## Computed density, volume per atom and band gap of crystals that contain oxygen

Listed here are 6 crystals that contain oxygen with their density, volume per atom and band gap. These are calculated values, obtained with TM in VASP, not measurements. The mean atomic mass needs no calculation of this kind, since it is fixed by the formula of each crystal.

| crystal | density (g/cm³) | mean atomic mass (u) | volume per atom (Å³) | band gap (eV) |
|---|---|---|---|---|
| LiO (rock salt) | 2.380 | 11 | 8.00 | 0.0 |
| CeSnO4 (R-3m) | 7.267 | 54 | 12.29 | 1.7 |
| SrRuO3 (cubic perovskite) | 6.354 | 47 | 12.37 | 0.0 |
| KNbO3 (P4mm) | 4.589 | 36 | 13.03 | 1.6 |
| SrPd2O6 (P-31m) | 5.270 | 44 | 13.88 | 0.0 |
| Ba2LaTaO6 (C2/m) | 7.104 | 69 | 16.14 | 3.6 |

Broadly, the band gap follows the mean atomic mass: a higher mean atomic mass mostly goes with a larger band gap. SrRuO3 and KNbO3 show an exception. The mean atomic mass is higher for SrRuO3 (47 u, against 36 u for KNbO3), yet the band gap of SrRuO3 is smaller: 0.0 eV against 1.6 eV.